## Computed net spin moments per atom for crystals of three elements

The table collects PBEsol results from Quantum ESPRESSO for the net spin moments per atom of 11 crystals of three elements. The structures come from a prior relaxation with LDA. We take the mean atomic mass from the formula, so it does not depend on the calculations.

| crystal | structure | net moment per atom (μB) | mean atomic mass (u) |
|---|---|---|---|
| Fe2CoNi | P4/mmm | 1.62 | 57 |
| Fe3Co3Si2 | R3m | 1.30 | 50 |
| HfVO4 | Pmc2_1 | 0.16 | 49 |
| MnZnS2 | P4/mmm | 1.06 | 46 |
| ZnCoO2 | P3m1 | 0.73 | 39 |
| NbVO4 | I-4m2 | 0.30 | 35 |
| NbV3O8 | C222 | 0.33 | 31 |
| VMnO4 | Cmcm | 0.36 | 28 |
| TiVO4 | P2_1/c | 0.17 | 27 |
| TiVO4 | I-4m2 | 0.15 | 27 |
| Mg2CuO3 | P-3m1 | 0.17 | 27 |

The largest net spin moment per atom belongs to Fe2CoNi, with 1.62 μB. At the other end, the net spin moment per atom of TiVO4 (I-4m2) is smallest, with 0.15 μB. Crystals with a larger net spin moment per atom tend to have a higher mean atomic mass as well, although the trend is not strict. VMnO4 departs from this trend: its net spin moment per atom is larger than that of HfVO4 (0.36 μB against 0.16 μB), yet its mean atomic mass is lower (28 u against 49 u). The mean net spin moment per atom is 0.30 μB among the 8 crystals that contain oxygen and 1.33 μB among the others.